We begin with a table of 13 iodine vacancies. It shows the outward shift of the neighbours, defect formation energy and maximum shift of a host atom of each crystal, calculated in UPET with PET-OMat-S.

| crystal | crystal structure | defect | mean outward shift of neighbours (Å) | defect formation energy (eV) | max. shift of a host atom (Å) |
|---|---|---|---|---|---|
| CsI | CsCl type | I vacancy, cell of 31 atoms | 0.143 | -0.11 | 0.211 |
| SbTe2I | Pmma | I vacancy, cell of 31 atoms | -0.100 | 1.14 | 0.317 |
| Mg2AlIN2 | I-4m2 | I vacancy, cell of 29 atoms | -0.176 | 1.47 | 0.343 |
| Hg2AsI | R3m | I vacancy, cell of 27 atoms | 0.433 | 1.58 | 0.457 |
| Li2HgI4 | P-42m | I vacancy, cell of 27 atoms | 0.535 | 1.74 | 0.688 |
| CuI | zinc blende | I vacancy, cell of 31 atoms | 2.346 | 2.01 | 2.346 |
| YCI | – | I vacancy, sheet, cell of 23 atoms | 0.135 | 2.43 | 0.150 |
| LaCI | – | I vacancy, sheet, cell of 23 atoms | 0.149 | 2.45 | 0.179 |
| LiPbIO | C2/m | I vacancy, cell of 23 atoms | 0.368 | 2.51 | 0.644 |
| Y3C2I | P-3m1 | I vacancy, cell of 23 atoms | 0.004 | 2.61 | 0.011 |
| Ca2IN | R-3m | I vacancy, cell of 27 atoms | 0.042 | 2.71 | 0.086 |
| La2Ir2I | P6_3/mmc | I vacancy, cell of 29 atoms | 0.007 | 3.23 | 0.044 |
| Cs3La3Si2I4 | Cc | I vacancy (site 2 of 4), cell of 23 atoms | 0.046 | 3.49 | 0.371 |

Among these crystals, the maximum shift of a host atom is largest for the I vacancy in CuI and smallest for the I vacancy in Y3C2I, with values of 2.346 Å and 0.011 Å respectively. In most cases, a crystal whose outward shift of the neighbours is larger also has a maximum shift of a host atom that is larger. Not every crystal fits this picture. For the I vacancy in YCI the outward shift of the neighbours is 0.135 Å, which is larger than the -0.176 Å of the I vacancy in Mg2AlIN2, but for the I vacancy in Mg2AlIN2 the maximum shift of a host atom is 0.343 Å, and that of the I vacancy in YCI, 0.150 Å, is smaller. One more exception can be observed. Here the I vacancy in LaCI shows a larger outward shift of the neighbours than the I vacancy in Cs3La3Si2I4, with 0.149 Å against 0.046 Å, while the maximum shift of a host atom of the I vacancy in LaCI (0.179 Å) is smaller than that of the I vacancy in Cs3La3Si2I4 (0.371 Å).